# Calculated lattice parameter b and mean nearest-neighbour distance of crystals of space group P2/m that contain selenium

The table lists the lattice parameter b and mean nearest-neighbour distance of 14 crystals of space group P2/m that contain selenium. All values were calculated with rev-vdW-DF2 in Quantum ESPRESSO 7.5.

```
crystal     b (Å)  mean nearest-neighbour distance (Å)
ZrHfTe2Se2  3.845                                2.752
ZrPdSe4     3.769                                2.591
HfPdSe4     3.751                                2.588
Zr2HfTiSe8  3.705                                2.633
Zr2HfNbSe8  3.677                                2.654
Zr2HfTaSe8  3.675                                2.649
TiSnSe4     3.656                                2.607
TaPtSe4     3.650                                2.564
ZrHfTa2Se8  3.593                                2.622
WSnSe4      3.589                                2.579
MoSnSe4     3.565                                2.580
PtMoSe4     3.540                                2.540
PtReSe4     3.472                                2.515
TaWSe4      3.390                                2.572
```

- The mean nearest-neighbour distance mostly goes up with the lattice parameter b.
- ZrPdSe4 and Zr2HfTaSe8 are an exception. ZrPdSe4 has a larger lattice parameter b than Zr2HfTaSe8 (3.769 Å and 3.675 Å), but a smaller mean nearest-neighbour distance (2.591 Å and 2.649 Å).
- Another exception is HfPdSe4 compared with ZrHfTa2Se8. Its lattice parameter b is larger, 3.751 Å against 3.593 Å. Its mean nearest-neighbour distance, at 2.588 Å, is nonetheless smaller than that of ZrHfTa2Se8, at 2.622 Å.
- ZrHfTe2Se2 has the largest mean nearest-neighbour distance in the table, at 2.752 Å. PtReSe4 has the smallest mean nearest-neighbour distance, at 2.515 Å.

Whether every one of these crystals can actually be made is beyond what these calculations show. Some exist only on paper.